**Density and volume per atom in a set of crystals that contain mercury**

Here we look at 14 crystals that contain mercury. Their density and volume per atom were calculated with PET-MAD-S 1.6 in UPET 0.3.1 and are given in the table.

| crystal | structure | density (g/cm³) | volume per atom (Å³) |
|---|---|---|---|
| Au9HgSn2 | C2 | 16.14 | 18.9 |
| ZrHgH6 | R-3m | 7.76 | 8.0 |
| Hg2SeS | Pmc2_1 | 7.61 | 27.9 |
| HgCdTe2 | P-6m2 | 6.83 | 34.5 |
| ZnHgTeSe | Pmm2 | 6.80 | 28.8 |
| Cu2HgGeTe4 | Aem2 | 6.50 | 29.1 |
| HgPbS2 | P-4m2 | 6.41 | 30.6 |
| LiCuHgPbTe4 | I-4 | 6.31 | 32.5 |
| Zn4HgTe5 | R3m | 6.12 | 29.8 |
| Zn3CdHgSe5 | Imm2 | 5.96 | 25.2 |
| MgZn3Hg2Se6 | Cc | 5.96 | 25.4 |
| CsYHgSe3 | Cmcm | 5.68 | 32.1 |
| Ag2HgGeS4 | I-4 | 5.51 | 23.3 |
| RbHgCl3 | cubic perovskite | 4.40 | 29.6 |

In this table the volume per atom and the density are not related in any clear way. Density is the mean atomic mass divided by the volume per atom. With the mass in u and the volume in Å³, multiplying the ratio by 1.6605 gives the density in g/cm³. Au9HgSn2 has the highest density here, 16.14 g/cm³, while RbHgCl3 has the lowest density, 4.40 g/cm³.